For 6 titanium vacancies in crystals that contain nickel, the defect formation energy and outward shift of the neighbours were determined by calculation. The method was MACE-MPA-0 and the code was MACE 0.3.16.

| crystal | crystal structure | defect | defect formation energy (eV) | mean outward shift of neighbours (Å) |
|---|---|---|---|---|
| TiCoNiSi6 | P3m1 | Ti vacancy, cell of 35 atoms | 2.80 | -0.08 |
| TiNiSi4 | R-3m | Ti vacancy, cell of 23 atoms | 2.51 | -0.07 |
| Ti2NiPtSi2 | Pmc2_1 | Ti vacancy (next to 4 Ni, 2 Pt, 5 Si and 4 Ti), cell of 23 atoms | 2.92 | -0.03 |
| Ti4Ni3IrSi4 | Pm | Ti vacancy (next to 2 Ir, 4 Ni and 5 Si), cell of 23 atoms | 3.39 | -0.03 |
| HfTi3Ni4Si4 | P-43m | Ti vacancy, cell of 23 atoms | 3.33 | 0.02 |
| TiAlNi2 | Heusler | Ti vacancy, cell of 31 atoms | 2.51 | 0.02 |

Comparison of the outward shift of the neighbours with the defect formation energy reveals no consistent trend across these crystals. Only neutral defects are considered, and their energies correspond to atoms being exchanged with the pure elements.